Table of volume per atom, formation energy and density: crystals that contain phosphorus

For 11 crystals that contain phosphorus, volume per atom, formation energy and density were calculated with PBE+D3(BJ) in VASP, and the table gives the results. The mean atomic mass is not a calculated result but follows from the formula.

```
crystal       structure  volume per atom (Å³)  formation energy (eV/atom)  mean atomic mass (u)  density (g/cm³)
Mg2PI               R3m                29.044                      -0.680                  51.6            2.951
P2TeO8             Pnnm                12.302                      -1.552                  28.9            3.897
GaCuPCl            Pmm2                20.499                      -0.169                  49.9            4.044
NaP2HO6             R32                 7.351                      -1.330                  18.2            4.110
SiPbP2             P3m1                25.345                       0.079                  74.3            4.869
GaInAsP             R3m                24.236                      -0.251                  72.6            4.975
AlIn4SbAs2P2         C2                27.062                      -0.193                  82.0            5.030
AgSbP2Se6            C2                24.996                      -0.120                  76.5            5.085
SnPI               P3m1                27.951                      -0.162                  92.2            5.477
Hg2PI               R3m                31.770                      -0.091                 139.8            7.305
ReMoP2Br2         P-6m2                17.902                      -0.083                  84.0            7.790
```

Volume per atom and mean atomic mass tend to rise together in this table. The tendency fails for Mg2PI and ReMoP2Br2: volume per atom 29.044 Å³ against 17.902 Å³, mean atomic mass 51.6 u against 84.0 u. The crystal with the larger volume per atom, Mg2PI, has the lower mean atomic mass.